The table gives substitution energy and change in volume per atom for 10 point defects in crystals that contain sulfur, calculated with PBEsol in the unnamed plane-wave code.

```
crystal     crystal structure                      defect  substitution energy (eV)  change in volume (%)
CaZrS3                   Pnma  As-doped, cell of 40 atoms                       2.5                 −0.07
MgS                    P6_3mc  Ag-doped, cell of 32 atoms                       3.8                  0.04
Sc2S3                    Fddd  As-doped, cell of 40 atoms                       2.9                  0.29
V5S4                     I4/m  Se-doped, cell of 27 atoms                       0.8                  1.02
ZnS                    P6_3mc  Hf-doped, cell of 32 atoms                       1.8                  1.93
Ni3S4                   Fd-3m  Ga-doped, cell of 28 atoms                       0.0                  2.03
Hg2SeS                   P3m1  Bi-doped, cell of 32 atoms                       1.6                  2.41
Mg3Zn3SeS5               P3m1  Sb-doped, cell of 48 atoms                       3.3                  2.51
TiS                 NiAs type  Sn-doped, cell of 36 atoms                       5.0                  3.31
CoSbS                  Pmn2_1  Ga-doped, cell of 24 atoms                       1.4                  3.85
```

Of the crystals listed, Ga-doped CoSbS has the largest change in volume per atom (3.85 %). The smallest belongs to As-doped CaZrS3 (−0.07 %). In this set, the change in volume per atom does not follow the substitution energy in any clear way. The energies refer to neutral defects and to exchange of atoms with the pure elements.